The table lists the electron affinity, minimum direct gap and ionisation energy of 12 films that contain gallium, as calculated with PBE+D3 in CP2K. The crystal structures had been relaxed with PBE before these calculations were made.

```json
[
  {"crystal": "Ga2In2AsP3(11-20)", "crystal structure": "R3m", "film": "10.2 Å", "electron affinity (eV)": 4.14, "minimum direct gap (eV)": 1.09, "ionisation energy (eV)": 5.14},
  {"crystal": "GaInBi2(11-20)", "crystal structure": "P3m1", "film": "7.0 Å", "electron affinity (eV)": 4.12, "minimum direct gap (eV)": 0.76, "ionisation energy (eV)": 4.48},
  {"crystal": "Ga2O3(10-11)", "crystal structure": "R-3c", "film": "8.4 Å", "electron affinity (eV)": 5.55, "minimum direct gap (eV)": 1.78, "ionisation energy (eV)": 7.33},
  {"crystal": "Ga2AsP(11-20)", "crystal structure": "R3m", "film": "6.0 Å", "electron affinity (eV)": 4.83, "minimum direct gap (eV)": 0.66, "ionisation energy (eV)": 5.25},
  {"crystal": "GaInAsN(11-20)", "crystal structure": "R3m", "film": "5.6 Å", "electron affinity (eV)": 4.45, "minimum direct gap (eV)": 0.52, "ionisation energy (eV)": 4.62},
  {"crystal": "GaInSb2(11-20)", "crystal structure": "P3m1", "film": "6.8 Å", "electron affinity (eV)": 4.31, "minimum direct gap (eV)": 0.97, "ionisation energy (eV)": 4.88},
  {"crystal": "Al2Ga3As3P2(11-20)", "crystal structure": "R3m", "film": "8.0 Å", "electron affinity (eV)": 4.14, "minimum direct gap (eV)": 1.55, "ionisation energy (eV)": 5.31},
  {"crystal": "AlGaInN3(11-20)", "crystal structure": "P3m1", "film": "8.2 Å", "electron affinity (eV)": 4.36, "minimum direct gap (eV)": 0.92, "ionisation energy (eV)": 5.24},
  {"crystal": "GaInAs2(11-20)", "crystal structure": "R3m", "film": "6.3 Å", "electron affinity (eV)": 4.54, "minimum direct gap (eV)": 0.75, "ionisation energy (eV)": 4.98},
  {"crystal": "Ga2SbP(11-20)", "crystal structure": "P3m1", "film": "6.2 Å", "electron affinity (eV)": 4.60, "minimum direct gap (eV)": 0.87, "ionisation energy (eV)": 5.01},
  {"crystal": "GaInS3(010)", "crystal structure": "Cm", "film": "7.7 Å", "electron affinity (eV)": 4.43, "minimum direct gap (eV)": 1.87, "ionisation energy (eV)": 6.31},
  {"crystal": "GaInSbP(11-20)", "crystal structure": "R3m", "film": "8.6 Å", "electron affinity (eV)": 3.96, "minimum direct gap (eV)": 0.86, "ionisation energy (eV)": 4.82}
]
```

Where the minimum direct gap is larger, the ionisation energy is mostly higher too. One exception is given by GaInSb2(11-20), whose minimum direct gap (0.97 eV) is larger than that of Ga2AsP(11-20) (0.66 eV) while its ionisation energy (4.88 eV) is lower than that of Ga2AsP(11-20) (5.25 eV).